# Table of net spin moments per atom, crystals of two elements

This table holds calculated net spin moments per atom for 8 crystals of two elements. The calculations used revPBE as implemented in VASP 6.6.1. Structures: relaxed with PBEsol before these calculations. The mean atomic mass requires no calculation beyond the formula.

| crystal | mean atomic mass (u) | net moment per atom (μB) |
|---|---|---|
| MnCo3 (R-3m) | 58 | 2.018 |
| Fe2Ni (CdI2 type) | 57 | 1.903 |
| FeCo2 (P-3m1) | 58 | 1.896 |
| Co9Mo (P-6m2) | 63 | 1.344 |
| YFe2 (P6_3/mmc) | 67 | 0.988 |
| CoRu (P3m1) | 80 | 0.566 |
| NbFe (CsCl type) | 74 | 0.474 |
| Ni2Ag3 (C2/m) | 88 | 0.088 |

Where the mean atomic mass is higher, the net spin moment per atom is usually smaller. MnCo3 runs against this: its mean atomic mass is higher than that of Fe2Ni (58 u against 57 u), yet its net spin moment per atom is larger (2.018 μB against 1.903 μB). Of all entries, MnCo3 shows the largest net spin moment per atom (2.018 μB) and Ni2Ag3 the smallest net spin moment per atom (0.088 μB).